The table below gives the longitudinal speed of sound and volume per atom of 11 crystals of three elements. All values come from PET-OMAD-S calculations carried out in UPET.

<table>
<tr><th>crystal</th><th>longitudinal speed of sound (km/s)</th><th>volume per atom (Å³)</th></tr>
<tr><td>Mg3Cd5Te8 (Cm)</td><td>3.245</td><td>33.90</td></tr>
<tr><td>Pb4TeS3 (Pm-3m)</td><td>3.247</td><td>28.04</td></tr>
<tr><td>HfPdPb (half-Heusler)</td><td>3.684</td><td>21.50</td></tr>
<tr><td>Ta2AlGe (Immm)</td><td>4.527</td><td>16.41</td></tr>
<tr><td>MgCdO2 (I-42d)</td><td>5.474</td><td>13.88</td></tr>
<tr><td>Co3NiSi8 (Pm-3m)</td><td>7.591</td><td>12.56</td></tr>
<tr><td>MgGeN2 (P3m1)</td><td>7.176</td><td>11.99</td></tr>
<tr><td>VGaO4 (Cmcm)</td><td>6.287</td><td>11.50</td></tr>
<tr><td>HfTa2C3 (P2_1/m)</td><td>5.979</td><td>11.30</td></tr>
<tr><td>Ta4NbC5 (I4/mmm)</td><td>6.160</td><td>10.96</td></tr>
<tr><td>TiGa3N4 (Pm-3m)</td><td>8.043</td><td>9.51</td></tr>
</table>

As a rule, though not without exception, the crystals with the higher longitudinal speed of sound show the smaller volume per atom. Compare Co3NiSi8 with HfTa2C3. The longitudinal speed of sound of Co3NiSi8 is higher (7.591 km/s against 5.979 km/s), while its volume per atom is larger (12.56 Å³ against 11.30 Å³).

MgGeN2 and Ta4NbC5 form a further exception. MgGeN2 has the higher longitudinal speed of sound (7.176 km/s against 6.160 km/s), but its volume per atom of 11.99 Å³ is larger than the 10.96 Å³ of Ta4NbC5. TiGa3N4 shows the highest longitudinal speed of sound in the table (8.043 km/s), while Mg3Cd5Te8 shows the lowest (3.245 km/s).